## Survey of band gaps in crystals of two elements

Using VASP 6.6.1 with mBEEF, we computed the band gaps for a set of 8 crystals of two elements, listed in the table that follows. Structural relaxation was done in a separate step with r2SCAN+rVV10, ahead of these calculations. The mean atomic mass in the table is not a calculated result but follows directly from each formula.

\begin{tabular}{lrrr}
\hline
crystal & structure & band gap (eV) & mean atomic mass (u) \\
\hline
ZnS & Cmcm & 0.833 & 49 \\
Se2C & Pnma & 2.288 & 57 \\
Se2C & Pa-3 & 2.694 & 57 \\
Se2C & CdI2 type & 0.000 & 57 \\
Se2C & Pna2\_1 & 2.533 & 57 \\
Se2C & rutile & 2.475 & 57 \\
SnO & Pmn2\_1 & 1.701 & 67 \\
PbS & Cmcm & 1.349 & 120 \\
\hline
\end{tabular}

The band gap does not follow the mean atomic mass in any obvious way here. Among these crystals, Se2C (Pa-3) has the largest band gap, at 2.694 eV, while Se2C (CdI2 type) has the smallest band gap, at 0.000 eV.